## Density of states near the Fermi level and lattice parameter a of crystals of space group P3m1 that contain sulfur

I ran r2SCAN+D3(BJ) calculations in GPAW for 11 crystals of space group P3m1 that contain sulfur. The table gives their density of states near the Fermi level and lattice parameter a. The mean atomic mass is not a result of the calculations. It follows from the formula.

```
crystal    DOS within 0.2 eV of the Fermi level (states/eV per atom)  mean atomic mass (u)  a (Å)
TaReTe2S2                                                       0.75                 114.4  3.453
TaWSe3S                                                         0.44                 105.6  3.343
TiWTe2S2                                                        0.29                  91.8  3.425
PtTeS                                                           0.23                 118.2  3.822
TiTaSnS6                                                        0.28                  60.0  3.482
Re2TeSeS2                                                       0.75                 107.2  3.289
TaWSeS3                                                         0.41                  90.0  3.278
Nb2TeSe2S                                                       0.97                  83.9  3.473
GaIn2SeS3                                                       0.42                  67.8  3.946
Pt2TeSeS2                                                       0.58                 110.1  3.586
TiWSe2S2                                                        0.26                  75.6  3.309
```

The largest lattice parameter a belongs to GaIn2SeS3, with 3.946 Å. The smallest belongs to TaWSeS3, with 3.278 Å. There is no clear link between density of states near the Fermi level and lattice parameter a among these crystals. The 4 crystals that contain tungsten have a mean lattice parameter a of 3.339 Å. The others average 3.579 Å.